Crystals that contain silicon and their calculated densities of states near the Fermi level

The table lists the densities of states near the Fermi level of 8 crystals that contain silicon, as calculated with LDA in SIESTA. Prior to the calculations, each crystal structure had been relaxed with PBEsol. The mean atomic mass is given by the formula of each crystal and does not come from the calculations.

| crystal | structure | mean atomic mass (u) | DOS within 0.2 eV of the Fermi level (states/eV per atom) |
|---|---|---|---|
| Si9C | Imm2 | 26 | 0.039 |
| NbSi2C3 | P3m1 | 31 | 0.501 |
| CoNiSi4 | P4/mmm | 38 | 0.187 |
| Si4Ge2SnC3 | I-4m2 | 41 | 0.144 |
| TiMoSi4 | F222 | 43 | 0.362 |
| Co3NiSi4 | R3 | 43 | 0.388 |
| Mo3SiC4 | P-43m | 45 | 0.684 |
| Co2Si | P6_3/mmc | 49 | 0.916 |

The density of states near the Fermi level ranges from 0.039 states/eV per atom for Si9C to 0.916 states/eV per atom for Co2Si. On the whole, a higher density of states near the Fermi level goes together with a higher mean atomic mass in this table. The tendency does not hold for every pair. For NbSi2C3, the density of states near the Fermi level is higher than for Si4Ge2SnC3 (0.501 states/eV per atom and 0.144 states/eV per atom), but the mean atomic mass is lower (31 u and 41 u).